Log entry: effective hole mass, refractive index and minimum direct gap of crystals of four elements

This entry collects 9 crystals of four elements. For each one I list the effective hole mass, refractive index and minimum direct gap, calculated in VASP at the PBEsol level. These calculations don't tell me whether all of these crystals can actually be made. Some exist only on paper.

| crystal | hole mass (mₑ) | long-wavelength refractive index | minimum direct gap (eV) |
|---|---|---|---|
| Al3GaAs2P2 (P3m1) | 0.24 | 3.11 | 1.302 |
| Cs2CdPbBr6 (P4/mmm) | 0.19 | 2.07 | 1.852 |
| Ba2TaAsO6 (Fm-3m) | 0.33 | 2.49 | 2.192 |
| Rb2AgSbCl6 (Fm-3m) | 0.35 | 2.18 | 2.263 |
| AlGaCdS4 (I-4) | 0.50 | 2.39 | 2.415 |
| ZrTiPb2O6 (Fm-3m) | 0.44 | 2.76 | 2.425 |
| ZrHfPb2O6 (I4mm) | 0.56 | 2.48 | 2.571 |
| TiSnPb2O6 (Imm2) | 0.63 | 2.57 | 2.587 |
| SrLaInO4 (I4mm) | 0.71 | 2.13 | 3.649 |

There is no clear trend linking the refractive index to the minimum direct gap across these rows. The refractive index runs from 2.07 for Cs2CdPbBr6 up to 3.11 for Al3GaAs2P2.